Calculated bulk modulus, volume per atom and shear modulus for crystals that contain nitrogen

Using MACE 0.3.16 and the MACE-MPA-0 method, we computed the bulk modulus, volume per atom and shear modulus for 12 crystals that contain nitrogen, and the table gathers them in one place. The mean atomic mass was not computed in the calculations but derived from the formula.

| crystal | bulk modulus (GPa) | volume per atom (Å³) | mean atomic mass (u) | shear modulus (GPa) |
|---|---|---|---|---|
| TiCrN2 (P6_3/mmc) | 224.39 | 9.1 | 32.0 | 102 |
| TiMoN2 (Pmm2) | 376.95 | 9.8 | 43.0 | 148 |
| WMo3N4 (P3m1) | 434.20 | 9.9 | 66.0 | 214 |
| WMo7N8 (P3m1) | 369.38 | 9.9 | 60.5 | 196 |
| Ta5Nb3N8 (Amm2) | 349.76 | 10.8 | 81.0 | 174 |
| HfTa2NbN4 (P3m1) | 329.10 | 10.9 | 86.2 | 168 |
| MnSnN2 (C2/m) | 123.21 | 12.0 | 50.4 | 40 |
| Ti7CrCN3 (C2) | 161.70 | 12.6 | 36.8 | 93 |
| Hf3Sn3N8 (Imm2) | 163.52 | 13.3 | 71.7 | 73 |
| Zr3Hf3N4O6 (Cm) | 176.43 | 14.4 | 60.1 | 76 |
| Al3BP3N (Amm2) | 100.55 | 15.5 | 24.8 | 48 |
| CsYCdN2 (P-4m2) | 43.78 | 25.4 | 72.4 | 18 |

The shear modulus ranges from 18 GPa for CsYCdN2 up to 214 GPa for WMo3N4. Crystals with a higher shear modulus tend to have a higher bulk modulus as well.

The tendency does not hold everywhere. Compared with TiMoN2, Ta5Nb3N8 has a higher shear modulus (174 GPa against 148 GPa) but a lower bulk modulus (349.76 GPa against 376.95 GPa). The 3 crystals that contain molybdenum have a mean shear modulus of 186 GPa, while the rest average 88 GPa.